We calculate the Drude plasma energy and Fermi velocity of 15 elemental crystals with optB86b-vdW in VASP 6.6.1, and the following table reports the results.

```
crystal  structure  Drude plasma energy (eV)  mean Fermi velocity (×10⁵ m/s)
Ba             bcc                      3.07                            4.03
Hf             hcp                      4.22                            3.58
Ti             fcc                      5.96                            3.51
Hf             fcc                      6.52                            4.72
Hf             bcc                      6.62                            4.02
Li             fcc                      6.62                            7.98
Zr             fcc                      6.79                            4.98
Os             hcp                      8.45                            7.80
Mo             bcc                      8.75                            7.83
Sn        I4_1/amd                      8.95                           12.54
Cu             fcc                      9.06                           11.09
Ag             fcc                      9.17                           14.10
Pb             fcc                      9.23                           13.86
Pb             bcc                      9.55                           12.99
Ir             fcc                     10.44                            7.78
```

A higher Fermi velocity tends to go with a higher Drude plasma energy in this table. Sn and Ir depart from the trend. With a Fermi velocity of 12.54 ×10⁵ m/s, Sn exceeds Ir (7.78 ×10⁵ m/s), yet the Drude plasma energy of Sn, 8.95 eV, is lower than that of Ir, 10.44 eV. For Ba the Fermi velocity is 4.03 ×10⁵ m/s, for Hf (bcc) it is 4.02 ×10⁵ m/s, almost the same. The Drude plasma energy, in contrast, differs clearly: 3.07 eV and 6.62 eV.